Using UPET 0.3.1 with PET-OMAD-S, we calculated the Young's moduli for 7 crystals that contain tantalum. The table shows what came out. Note for the mean atomic mass: it comes from the formula alone, not from the calculations.

| crystal | structure | mean atomic mass (u) | Young's modulus (GPa) |
|---|---|---|---|
| Ta2MoB6 | R-3m | 58.1 | 434 |
| TiTaSi3Ge | C2 | 64.3 | 270 |
| Zr3Ta2MoC6 | P3m1 | 67.0 | 404 |
| Ta3Nb4N7 | C2/m | 72.3 | 303 |
| YTaC2 | R-3m | 73.5 | 392 |
| TiTa2WSi4 | Pmm2 | 88.2 | 147 |
| Ta2SiGe3 | C2 | 101.3 | 265 |

Ta2MoB6 has the highest Young's modulus here, 434 GPa, while TiTa2WSi4 has the lowest Young's modulus, 147 GPa. The mean atomic mass and the Young's modulus mostly move in opposite directions here.

The tendency does not hold everywhere. Compare YTaC2 and TiTaSi3Ge: the mean atomic mass is 73.5 u for YTaC2 and 64.3 u for TiTaSi3Ge, while the Young's modulus is 392 GPa for YTaC2 and 270 GPa for TiTaSi3Ge, so the Young's modulus of YTaC2 is higher. The 3 crystals that contain silicon have a mean Young's modulus of 227 GPa, the others one of 383 GPa.

These calculations say nothing about whether every crystal here can be synthesised. Some of them are known only from calculations.